Crystals of four elements: calculated minimum direct gap and mean nearest-neighbour distance

Below are 17 crystals of four elements with their minimum direct gap and mean nearest-neighbour distance, as calculated using VASP with AM05. Unlike the other columns, the mean atomic mass is taken from the formula rather than calculated.

| crystal | structure | mean atomic mass (u) | minimum direct gap (eV) | mean nearest-neighbour distance (Å) |
|---|---|---|---|---|
| GaB2PN2 | I-4m2 | 25.1 | 0.83 | 1.771 |
| Al3BP2N2 | P-4m2 | 22.7 | 0.35 | 1.953 |
| ScGaB2N4 | Amm2 | 24.0 | 1.97 | 1.716 |
| Ga3CuP2Te2 | P-4m2 | 73.7 | 0.33 | 2.438 |
| Cs2NaBiF6 | P4/mmm | 61.2 | 3.32 | 2.406 |
| Sr2ZrSnO6 | I4/m | 48.1 | 4.07 | 2.173 |
| MgZnHgTe3 | Imm2 | 112.2 | 0.69 | 2.731 |
| Sr2ZnWO6 | Fm-3m | 52.0 | 3.02 | 2.110 |
| GaBPN | P3m1 | 31.4 | 0.48 | 1.773 |
| InTlSeS | R3m | 107.6 | 0.72 | 2.819 |
| Na2LiCuTe2 | P-6m2 | 61.9 | 0.72 | 2.831 |
| ScTaGe2O6 | Fm-3m | 46.7 | 1.67 | 2.139 |
| CsLiCrO4 | F-43m | 36.5 | 2.84 | 1.942 |
| LaYAl2O6 | Imm2 | 37.8 | 4.15 | 1.980 |
| Ca6BiSbN2 | Fm-3m | 59.9 | 0.28 | 2.619 |
| SrLa2TiO6 | R32 | 50.9 | 2.31 | 2.086 |
| RbLiSO | P3m1 | 35.1 | 0.95 | 2.117 |

Mean nearest-neighbour distance ranges from 1.716 Å for ScGaB2N4 up to 2.831 Å for Na2LiCuTe2. As a general tendency, a higher mean atomic mass goes with a larger mean nearest-neighbour distance in this table. Against the tendency, GaB2PN2 shows a higher mean atomic mass than Al3BP2N2 (25.1 u vs. 22.7 u), while its mean nearest-neighbour distance is smaller (1.771 Å vs. 1.953 Å).